11 point defects in crystals that contain silicon. Columns: distance to the site's neighbours and change in volume per atom. Values calculated with PET-OMat-S, run in UPET 0.3.1.

| crystal | crystal structure | defect | mean distance to neighbours (Å) | change in volume (%) |
|---|---|---|---|---|
| OsSi | P2_13 | 12.5% Co | 2.37 | −2.634 |
| TiPdSi2 | P2_1/m | 25% Sn | 2.90 | 7.776 |
| SrNbRu2Si2 | P4mm | 12.5% Bi | 2.89 | 1.885 |
| Si2Ge2SnC | P3m1 | 12.5% B, −2% biaxial strain in the (0001) plane | 1.61 | −1.332 |
| CoSi | CsCl type | Ni-doped, cell of 32 atoms | 2.42 | 0.083 |
| Ni4Si3Ge | Amm2 | 16.7% Al | 2.42 | 0.848 |
| Si2Ge13Sn | P3m1 | 7.69% In | 2.68 | 2.714 |
| Si3Ge3Sn2 | P3m1 | 8.33% As | 2.57 | 0.854 |
| ZnCu2SiS4 | Pmn2_1 | As-doped, cell of 32 atoms | 2.35 | 1.257 |
| SiSn | R-3m | Al-doped, cell of 28 atoms | 2.60 | 0.670 |
| Co4SiGe3 | R3 | 12.5% Zn, +1% biaxial strain in the (0001) plane | 2.67 | 2.295 |

- In most rows a larger distance to the site's neighbours goes with a larger change in volume per atom.
- Counterexample: distance to the site's neighbours of Al-doped SiSn is larger than that of As-doped ZnCu2SiS4 (2.60 Å, 2.35 Å), yet the change in volume per atom of Al-doped SiSn is smaller (0.670 %, 1.257 %).
- TiPdSi2 with 25% Sn and SrNbRu2Si2 with 12.5% Bi: nearly equal distance to the site's neighbours (2.90 Å, 2.89 Å), clearly different change in volume per atom (7.776 %, 1.885 %).
- The largest change in volume per atom belongs to TiPdSi2 with 25% Sn (7.776 %) and the smallest to OsSi with 12.5% Co (−2.634 %).